For 9 crystals that contain calcium, effective electron mass and minimum direct gap were calculated with PBEsol using CP2K. The results are tabulated below. Before the calculations, each structure was relaxed with PBE. The mean atomic mass is derived from the formula rather than computed. The calculations do not establish that these crystals can all be made. Some have never existed outside of paper.

| crystal | structure | electron mass (mₑ) | mean atomic mass (u) | minimum direct gap (eV) |
|---|---|---|---|---|
| CaHfO3 | cubic perovskite | 0.465 | 53.3 | 4.109 |
| BaCaZr2O6 | P4/mmm | 0.474 | 45.6 | 3.454 |
| CaSnO3 | cubic perovskite | 0.184 | 41.4 | 2.052 |
| SrCaZr2O6 | P4/mmm | 0.480 | 40.6 | 3.563 |
| Ba2CaTi3O9 | Amm2 | 0.776 | 40.2 | 2.673 |
| CaCdCo4O8 | F-43m | 0.845 | 36.9 | 0.551 |
| CaTiO3 | cubic perovskite | 0.532 | 27.2 | 2.285 |
| CaF2 | fluorite | 0.537 | 26.0 | 7.180 |
| SrCaLi8B4O12 | P2/m | 0.604 | 16.1 | 4.461 |

A larger effective electron mass generally goes with a lower mean atomic mass in this set. An exception: the effective electron mass of Ba2CaTi3O9 is larger than that of CaTiO3 (0.776 mₑ against 0.532 mₑ), whereas its mean atomic mass is higher (40.2 u against 27.2 u). The largest effective electron mass is found for CaCdCo4O8 and the smallest effective electron mass for CaSnO3, at 0.845 mₑ and 0.184 mₑ.